**Crystals that contain chlorine compared by minimum direct gaps**

The values of minimum direct gaps in this table are calculated, not measured. They come from revTPSS runs in VASP for 10 crystals that contain chlorine. Structures were relaxed beforehand with PBEsol. The mean atomic mass needs no calculation. The formula fixes it.

| crystal | minimum direct gap (eV) | mean atomic mass (u) |
|---|---|---|
| CsSnI2Cl (Pmmm) | 1.745 | 108.17 |
| CsGeI2Cl (Pmmm) | 1.983 | 98.96 |
| Ba2PCl (R-3m) | 1.113 | 85.27 |
| Hg3PClO4 (P2_13) | 2.753 | 81.35 |
| YBi2ClO4 (P4/mmm) | 1.631 | 75.79 |
| La2NCl3 (Ibam) | 3.438 | 66.36 |
| MgAg6Cl8 (Fm-3m) | 1.212 | 63.67 |
| Ag4BN2Cl (P4/mmm) | 0.216 | 63.22 |
| Cs2TiCl6 (Fm-3m) | 2.432 | 58.49 |
| BaHCl (P4/nmm) | 3.483 | 57.93 |

In this set, the mean atomic mass does not follow the minimum direct gap in any clear way.

Some of these crystals exist only on paper. The calculations do not tell which of them can be made.